**Crystals that contain magnesium: calculated elastic constant C44, elastic constant C33 and volume per atom**

The table lists the elastic constant C44, elastic constant C33 and volume per atom of 14 crystals that contain magnesium, calculated with PBEsol in the unnamed code.

\begin{tabular}{lrrrr}
\hline
crystal & structure & C44 (GPa) & C33 (GPa) & volume per atom (Å³) \\
\hline
MgZn3O4 & P4/mmm & 96.7 & 264.21 & 9.6 \\
Mg3SeO6 & R-3 & 84.8 & 229.48 & 10.3 \\
MgZr2P3Cl & P4/mmm & 29.9 & 221.29 & 20.0 \\
MgBe3 & P-6m2 & 94.1 & 211.95 & 11.5 \\
Lu2MgHfO6 & R3 & 72.8 & 195.66 & 12.3 \\
MgSn3C4N8 & R-3m & 20.3 & 192.92 & 14.5 \\
Mg2PtSn & P6\_3/mmc & 37.3 & 170.66 & 19.3 \\
MgHfF6 & R-3 & 58.9 & 91.02 & 15.8 \\
La2Mg17 & R-3m & 27.8 & 82.33 & 24.3 \\
MgSn2P2 & R-3m & 38.7 & 80.04 & 21.8 \\
MgIn & R-3m & 27.5 & 74.99 & 23.0 \\
MgCd5Te4Se2 & P3m1 & 11.2 & 70.54 & 31.9 \\
MgTe & R3m & 9.9 & 56.64 & 33.4 \\
MgGa2Se4 & I-4 & 29.7 & 52.13 & 24.9 \\
\hline
\end{tabular}

Crystals with a larger volume per atom generally have a lower elastic constant C33, though not without exception. MgZr2P3Cl does not follow this pattern: its volume per atom is larger than that of MgSn3C4N8 (20.0 Å³ against 14.5 Å³), yet its elastic constant C33 is higher (221.29 GPa against 192.92 GPa).